The table below lists formation energy, volume per atom, density and band gap for 16 crystals of space group P6_3/mmc that contain oxygen. All values were calculated with PBEsol in GPAW 26.7.0.

\begin{tabular}{lrrrr}
\hline
crystal & formation energy (eV/atom) & volume per atom (Å³) & density (g/cm³) & band gap (eV) \\
\hline
SiO2 & -2.751 & 17.39 & 1.91 & 5.5 \\
Ba3SrNb2O9 & -2.976 & 16.32 & 5.63 & 3.5 \\
MgO & -2.700 & 11.13 & 3.01 & 3.3 \\
LuYO3 & -3.559 & 14.39 & 7.20 & 3.1 \\
SrO & -2.715 & 20.00 & 4.30 & 2.6 \\
YGaO3 & -2.796 & 12.42 & 5.52 & 2.4 \\
CuScO2 & -2.405 & 12.58 & 4.63 & 2.3 \\
LuAuO2 & -2.193 & 15.51 & 10.81 & 2.2 \\
RbO & -0.988 & 20.51 & 4.11 & 2.1 \\
LuGaO3 & -2.748 & 12.11 & 8.03 & 2.1 \\
Cs3CuO & -0.435 & 37.05 & 4.29 & 1.5 \\
Cs3AgO & -0.597 & 38.59 & 4.50 & 1.5 \\
GaInO3 & -1.780 & 11.75 & 6.57 & 1.4 \\
BaMnO3 & -2.283 & 13.52 & 5.90 & 0.0 \\
MnInO3 & -1.617 & 11.53 & 6.27 & 0.0 \\
InAuO2 & -0.991 & 14.68 & 9.72 & 0.0 \\
\hline
\end{tabular}

SiO2 and LuGaO3 have nearly the same formation energy, -2.751 eV/atom and -2.748 eV/atom. Their band gap differs clearly, 5.5 eV against 2.1 eV. Formation energy and band gap mostly move in opposite directions. Where the formation energy is higher, the band gap is usually smaller. Against this, RbO has a higher formation energy than BaMnO3 (-0.988 eV/atom against -2.283 eV/atom). Its band gap, 2.1 eV, is larger than that of BaMnO3, 0.0 eV. Averaged over the 3 crystals that contain indium, the band gap is 0.5 eV. For the rest it is 2.5 eV.